# Calculated density, band gap and mean nearest-neighbour distance of crystals that contain chlorine

I used CP2K 2026.2 with PBE+D3(BJ) to calculate the density, band gap and mean nearest-neighbour distance of 9 crystals that contain chlorine. The table collects the results.

```
crystal   structure  density (g/cm³)  band gap (eV)  mean nearest-neighbour distance (Å)
RbCl       P6_3/mmc              2.2            4.6                                 3.24
Sr2TeCl2       Ibam              3.2            2.4                                 2.93
AgCl      CsCl type              6.2            0.6                                 2.93
Sr2SeCl2       Ibam              3.1            2.6                                 2.90
Sr2SCl2        Ibam              2.9            2.9                                 2.85
NaAg3Cl4      Pm-3m              4.8            1.0                                 2.77
NaLi3Cl4      Pm-3m              2.2            6.1                                 2.60
CuCl2     CdI2 type              3.7            0.0                                 2.43
CuCl2        P4/mmm              3.0            0.0                                 2.26
```

- One element changes down its group in Sr2SCl2 2.9 eV, Sr2SeCl2 2.6 eV, Sr2TeCl2 2.4 eV, and each time the band gap goes down.
- Where the density is higher, the band gap tends to be smaller.
- The tendency does not hold for NaAg3Cl4 and CuCl2 (P4/mmm). The density of NaAg3Cl4 is higher (4.8 g/cm³ against 3.0 g/cm³), but its band gap (1.0 eV) is larger than that of CuCl2 (P4/mmm) (0.0 eV).